Band gap and effective hole mass of crystals of space group R3m that contain sulfur

Below are the band gap and effective hole mass of 15 crystals of space group R3m that contain sulfur. All values were calculated with rev-vdW-DF2 using VASP.

| crystal | band gap (eV) | hole mass (mₑ) |
|---|---|---|
| Al2SeS | 1.277 | 0.50 |
| BiSbSeS2 | 0.298 | 0.35 |
| InBi3S6 | 0.745 | 0.71 |
| GaInS2 | 0.818 | 0.28 |
| ZnSnSeS | 0.843 | 0.41 |
| W4TeS7 | 1.010 | 0.83 |
| CdSnS2 | 0.822 | 0.88 |
| GeSnTeS | 0.358 | 0.15 |
| Ga2TeS | 0.498 | 0.35 |
| Mo4TeS7 | 0.865 | 0.93 |
| GaInSeS | 0.481 | 0.19 |
| MgPbS2 | 1.192 | 0.75 |
| Ge4SeS3 | 0.311 | 0.19 |
| PbSnS2 | 0.736 | 0.36 |
| WMoSeS3 | 0.684 | 0.79 |

At the top end of the band gap column is Al2SeS (1.277 eV), and at the bottom end is BiSbSeS2 (0.298 eV). As a rough rule here, the larger the band gap, the larger the effective hole mass. A case that breaks the pattern is Al2SeS next to CdSnS2. Its band gap is larger, 1.277 eV compared with 0.822 eV, and still its effective hole mass is smaller, 0.50 mₑ compared with 0.88 mₑ. Compare GaInS2 and CdSnS2. Their band gap values, 0.818 eV and 0.822 eV, are nearly equal, whereas their effective hole mass values, 0.28 mₑ and 0.88 mₑ, are clearly apart. As a caveat, this kind of calculation does not show which of these crystals can be made, and some exist only on paper.